This page collects the calculated lattice parameter a and Young's modulus of 9 crystals of space group Cmmm that contain oxygen, obtained with r2SCAN in the unnamed plane-wave code.

| crystal | a (Å) | Young's modulus (GPa) |
|---|---|---|
| VSnO4 | 6.48 | 301 |
| WMo2O9 | 7.37 | 286 |
| BaSrHf2O6 | 8.25 | 257 |
| ScWO4 | 6.65 | 246 |
| TiNb3O8 | 6.75 | 281 |
| SnSiO4 | 6.25 | 357 |
| Si2GeSnO8 | 6.12 | 397 |
| HfSnO4 | 6.78 | 268 |
| TiSnO4 | 6.62 | 281 |

In most cases, a crystal with a larger lattice parameter a has a lower Young's modulus. One exception is WMo2O9 compared with ScWO4: a larger lattice parameter a (7.37 Å against 6.65 Å), but a higher Young's modulus (286 GPa against 246 GPa). Si2GeSnO8 tops the table in Young's modulus with 397 GPa, while ScWO4 is at the bottom with 246 GPa.